Table of arsenic-doped crystals that contain germanium with substitution energy and change in volume per atom

For 8 arsenic-doped crystals that contain germanium I ran PET-MAD-S 1.6 calculations in UPET. The table gives the resulting substitution energy and change in volume per atom.

```
crystal      crystal structure                      defect  substitution energy (eV)  change in volume (%)
Ni3Pd3Si2Ge                P-6  As-doped, cell of 27 atoms                     0.843                 1.171
SiGe7                       R3  As-doped, cell of 32 atoms                    -0.158                 1.000
RhGe                     P2_13  As-doped, cell of 32 atoms                     0.389                 0.754
SiGe6                     R-3m  As-doped, cell of 42 atoms                     0.460                 0.418
SiGe3Sn2                  P3m1  As-doped, cell of 24 atoms                    -0.048                 0.343
SiGe                      Iba2  As-doped, cell of 32 atoms                    -0.087                 0.234
Hf2Ge                   I4/mcm  As-doped, cell of 24 atoms                    -0.362                -0.079
Si4GeC3                   Amm2  As-doped, cell of 32 atoms                    -0.634                -0.144
```

The substitution energy is highest for As-doped Ni3Pd3Si2Ge, with 0.843 eV, and lowest for As-doped Si4GeC3, with -0.634 eV. Where the substitution energy is higher, the change in volume per atom is mostly larger as well. As-doped SiGe6 and As-doped SiGe7 go against this. As-doped SiGe6 has the higher substitution energy (0.460 eV against -0.158 eV), yet its change in volume per atom is smaller: 0.418 % against 1.000 %.

Defect energies are for neutral defects, with atoms exchanged with the pure elements.